Below are 9 crystals that contain yttrium with their effective hole mass, density and Young's modulus. The values come from calculations with PBEsol, run in GPAW.

```
crystal   structure  hole mass (mₑ)  density (g/cm³)  Young's modulus (GPa)
CsYSe2         R-3m            0.43            5.051                     58
LaYNb2O8         C2            1.76            5.869                    156
Y2Se3         P-3m1            0.26            5.360                     41
YVPb2O6        Amm2            0.71            7.079                     58
YAgSO          Pmm2            1.04            5.695                     96
YAlO3          P3m1            1.28            4.608                     94
LuYV2O8       I-4m2            5.04            5.307                    141
YTaSi2O8      I-4m2            2.39            5.688                    256
YNbO4          P2_1            1.75            5.809                    202
```

The Young's modulus is highest for YTaSi2O8 (256 GPa) and lowest for Y2Se3 (41 GPa). The effective hole mass and the Young's modulus tend to rise together. A larger effective hole mass mostly goes with a higher Young's modulus. Compare LuYV2O8 and YNbO4. LuYV2O8 has a larger effective hole mass, 5.04 mₑ against 1.75 mₑ. Yet its Young's modulus is lower, 141 GPa against 202 GPa.